## Mean nearest-neighbour distance and minimum optical phonon frequency of crystals that contain tin from calculation

The following table reports calculated mean nearest-neighbour distance and minimum optical phonon frequency for 6 crystals that contain tin, obtained with revPBE in GPAW 26.7.0.

| crystal | structure | mean nearest-neighbour distance (Å) | min. optical phonon at Γ (cm⁻¹) |
|---|---|---|---|
| SnO2 | fluorite | 2.2330 | 284.66 |
| ZrNiSn | half-Heusler | 2.6730 | 187.28 |
| HfNiSn | half-Heusler | 2.6632 | 162.81 |
| Si7Sn | P-43m | 2.4261 | 99.99 |
| Mg4GeSn | P4/mmm | 2.8605 | 80.75 |
| SnO2 | P4_2/nmc | 2.0463 | 52.83 |

No systematic correlation between the mean nearest-neighbour distance and the minimum optical phonon frequency is apparent in these data.